Computed mean nearest-neighbour distance and density for crystals of space group Fmm2 that contain selenium

The table below lists the mean nearest-neighbour distance and density of 8 crystals of space group Fmm2 that contain selenium, calculated with LDA in CP2K. Unlike the other columns, the mean atomic mass is not calculated but is determined by the formula alone.

| crystal | mean nearest-neighbour distance (Å) | density (g/cm³) | mean atomic mass (u) |
|---|---|---|---|
| Mg2Zn2Te3Se | 2.551 | 4.686 | 80 |
| Al4P2TeSe | 2.441 | 3.777 | 47 |
| MgCu2SiSe2S2 | 2.247 | 4.273 | 50 |
| Zn8SeS7 | 2.393 | 4.758 | 52 |
| In4Te2SeS | 2.809 | 6.179 | 103 |
| GaCd2AgSe2S2 | 2.399 | 5.417 | 78 |
| Ga2Tl2Te3Se | 2.730 | 7.491 | 126 |
| Na4Mg2SeS3 | 2.619 | 2.135 | 32 |

The mean atomic mass and the density tend to increase together: crystals with a higher mean atomic mass mostly show a higher density. Mg2Zn2Te3Se departs from this tendency: its mean atomic mass is higher than that of Zn8SeS7 (80 u against 52 u), yet its density is lower (4.686 g/cm³ against 4.758 g/cm³). The relation used throughout is that density equals mean atomic mass over volume per atom. Expressed in u and Å³, this ratio is converted to g/cm³ by a factor of 1.6605. The highest density in the table belongs to Ga2Tl2Te3Se, at 7.491 g/cm³, while the lowest is that of Na4Mg2SeS3, at 2.135 g/cm³.